Table of formation energies for crystals of space group Cc

The table lists the formation energies of 16 crystals of space group Cc, calculated with PBEsol in VASP. The mean atomic mass is not a result of the calculations. It follows directly from the chemical formula.

```
crystal      formation energy (eV/atom)  mean atomic mass (u)
In2CdSnAs3P                       -0.12                  89.6
AlTlAsP                           -0.15                  84.3
Ga3Sb2As                          -0.17                  87.9
Ga3InAs4                          -0.26                  78.0
Ga2Te3                            -0.27                 104.4
AlIn2As3                          -0.27                  80.2
InSbSe3                           -0.31                  94.7
AlGaSbN3                          -0.46                  43.4
Al3GaP4                           -0.53                  34.3
SrCaInPd2                         -0.67                  91.1
MgZnTeSe                          -0.75                  74.1
TaNb3P4                           -1.08                  72.9
RbZnH2I3O                         -1.12                  68.7
Ti2SiN4                           -1.25                  25.7
VNiBiO6                           -1.34                  46.1
SiGeO4                            -2.27                  27.5
```

With -0.12 eV/atom, the formation energy of In2CdSnAs3P is the highest in the table. The formation energy of SiGeO4, -2.27 eV/atom, is the lowest. The mean atomic mass mostly follows the formation energy: crystals with a higher formation energy generally show a higher mean atomic mass. An exception can be seen in Ga3InAs4 and SrCaInPd2. With a formation energy of -0.26 eV/atom against -0.67 eV/atom, Ga3InAs4 has the higher formation energy, and still its mean atomic mass is lower: 78.0 u against 91.1 u for SrCaInPd2. If we take only the 3 crystals that contain oxygen, the mean formation energy is -1.58 eV/atom. The crystals outside this group give a mean of -0.48 eV/atom.